# A look at the maximum atomic spin moment and density of states near the Fermi level of crystals of space group Pm-3n

Using the unnamed code and r2SCAN, I worked out the maximum atomic spin moment and density of states near the Fermi level of 6 crystals of space group Pm-3n. The results are gathered in the table.

| crystal | max. spin moment of an atom (μB) | DOS within 0.2 eV of the Fermi level (states/eV per atom) |
|---|---|---|
| Co3As | 1.706 | 0.89 |
| Fe3As | 2.764 | 0.56 |
| V3Cu | 0.384 | 1.16 |
| Mn3Ge | 3.733 | 0.55 |
| Mn3Ga | 3.766 | 0.42 |
| V3Al | 0.470 | 1.82 |

I see a general tendency for the density of states near the Fermi level to be lower when the maximum atomic spin moment is larger. It is a tendency, not a law. V3Al and V3Cu break the pattern. With 0.470 μB, V3Al has the larger maximum atomic spin moment (against 0.384 μB for V3Cu), while its density of states near the Fermi level of 1.82 states/eV per atom is higher than the 1.16 states/eV per atom of V3Cu. The maximum atomic spin moments range from 0.384 μB for V3Cu up to 3.766 μB for Mn3Ga.